# Results for crystals that contain indium: Fermi velocity, volume per atom, density of states near the Fermi level and formation energy

We calculated Fermi velocity, volume per atom, density of states near the Fermi level and formation energy for 6 crystals that contain indium. The runs used r2SCAN in VASP 6.6.1. Results are in the table.

```
crystal                mean Fermi velocity (×10⁵ m/s)  volume per atom (Å³)  DOS within 0.2 eV of the Fermi level (states/eV per atom)  formation energy (eV/atom)
InAuGe (half-Heusler)                            9.72                 22.22                                                      0.323                       0.106
Li2InRh (F-43m)                                  7.92                 15.42                                                      0.341                      -0.406
In3Ag (Cmmm)                                    11.94                 23.46                                                      0.378                       0.046
In3Au (P4/mmm)                                  10.18                 23.63                                                      0.394                      -0.077
InIrAs (half-Heusler)                            6.21                 19.74                                                      0.498                      -0.135
Ca3In (Fm-3m)                                    4.19                 32.60                                                      0.668                      -0.275
```

Crystals with a higher Fermi velocity mostly have a higher formation energy as well. Li2InRh and InIrAs do not fit. With 7.92 ×10⁵ m/s against 6.21 ×10⁵ m/s, Li2InRh has the higher Fermi velocity. Its formation energy, -0.406 eV/atom, is nonetheless lower than that of InIrAs, -0.135 eV/atom. The Fermi velocity of In3Ag is the highest in the set (11.94 ×10⁵ m/s). The Fermi velocity of Ca3In is the lowest (4.19 ×10⁵ m/s).